# Calculated ionisation energy, minimum direct gap and electron affinity of films that contain sulfur

For 9 films that contain sulfur, the ionisation energy, minimum direct gap and electron affinity were calculated with LDA using GPAW 26.7.0. The results are collected in the following table. The geometries were not relaxed in these calculations but taken from an earlier relaxation with PBE.

```
crystal           crystal structure    film  ionisation energy (eV)  minimum direct gap (eV)  electron affinity (eV)
Zn3TeSeS(010)                    Cm   4.1 Å                     6.0                    2.651                    3.34
PbS(001)                  rock salt   9.0 Å                     4.8                    0.865                    3.94
GeSnTeS(11-20)                  R3m   4.2 Å                     5.1                    1.365                    4.07
ZnBe3TeSe2S(010)                 Cm  15.2 Å                     5.9                    1.689                    4.21
ZnS(10-10)                 wurtzite  13.3 Å                     6.3                    2.005                    4.29
WSBr(001)                     F-43m  15.1 Å                     4.8                    0.466                    4.38
Al2SeS(100)                  Pmn2_1   5.6 Å                     5.2                    0.994                    4.66
CdHg2S3(11-20)                 P3m1   6.3 Å                     5.9                    1.029                    4.91
ZnHg2SeS2(11-20)               P3m1   8.3 Å                     5.9                    0.921                    4.99
```

Crystals with a larger minimum direct gap tend to have a higher ionisation energy as well. GeSnTeS(11-20) and ZnHg2SeS2(11-20) run against this tendency. GeSnTeS(11-20) has the larger minimum direct gap of the two (1.365 eV against 0.921 eV), yet its ionisation energy is lower (5.1 eV against 5.9 eV). The mean ionisation energy is 6.0 eV among the 4 crystals that contain zinc and 5.2 eV among those that do not.